Below, 19 crystals of space group R-3m are listed together with their density, volume per atom and formation energy, which were obtained from PBE calculations in SIESTA 5.4.2. Unlike the other columns, the mean atomic mass follows directly from the formula. Slightly larger volumes than measured, and hence slightly too low densities, are usually obtained with PBE.

| crystal | mean atomic mass (u) | density (g/cm³) | volume per atom (Å³) | formation energy (eV/atom) |
|---|---|---|---|---|
| MgSnTe2 | 99.6 | 5.4 | 30.4 | -0.5518 |
| NbAg | 100.4 | 9.3 | 17.9 | 0.2884 |
| Hf5Al2C3 | 98.2 | 10.2 | 16.0 | -0.8024 |
| TiNbC2 | 41.2 | 6.4 | 10.8 | -0.8214 |
| TiSi3O8 | 21.7 | 1.9 | 19.3 | -2.6437 |
| Mg2ZnAg3 | 72.9 | 6.4 | 18.8 | -0.1462 |
| Cd6AgAu | 122.4 | 10.0 | 20.4 | -0.0389 |
| CoRu | 80.0 | 10.7 | 12.4 | 0.2071 |
| La2AgAu4Pb | 172.6 | 12.2 | 23.5 | -0.5807 |
| CsYF4 | 49.6 | 4.3 | 19.0 | -3.8001 |
| YSc4N5 | 33.9 | 4.6 | 12.2 | -2.0779 |
| Zr2CN | 52.1 | 6.8 | 12.7 | -1.5162 |
| Zn6AgAu | 87.1 | 9.6 | 15.1 | -0.0619 |
| K2ZrB2O6 | 26.1 | 3.2 | 13.3 | -2.6765 |
| CaLa2HfZn4 | 94.7 | 6.7 | 23.5 | -0.1389 |
| NaAu4Bi2 | 175.5 | 12.8 | 22.8 | -0.0101 |
| K2ZrAl2O6 | 29.0 | 3.0 | 16.0 | -2.5714 |
| GaBiN2 | 76.7 | 9.3 | 13.7 | 0.3777 |
| Zn2PBr | 60.4 | 5.2 | 19.3 | -0.4165 |

A tendency is seen for the mean atomic mass to rise with the density: a higher density mostly goes with a higher mean atomic mass. This tendency is not followed by GaBiN2 and MgSnTe2. Although GaBiN2 has the higher density (9.3 g/cm³, compared with 5.4 g/cm³ for MgSnTe2), its mean atomic mass of 76.7 u is lower than the 99.6 u of MgSnTe2. That MgSnTe2 is less dense than GaBiN2 despite its heavier atoms follows from the space they occupy. The volume per atom is 30.4 Å³ in MgSnTe2 and 13.7 Å³ in GaBiN2, and since density is mean atomic mass over volume per atom, the larger volume of MgSnTe2 decides the comparison. Of all entries, NaAu4Bi2 has the highest density, at 12.8 g/cm³, while TiSi3O8 has the lowest, at 1.9 g/cm³. Averaged over the 3 crystals that contain oxygen, the density is 2.7 g/cm³, while the remaining crystals average 8.1 g/cm³.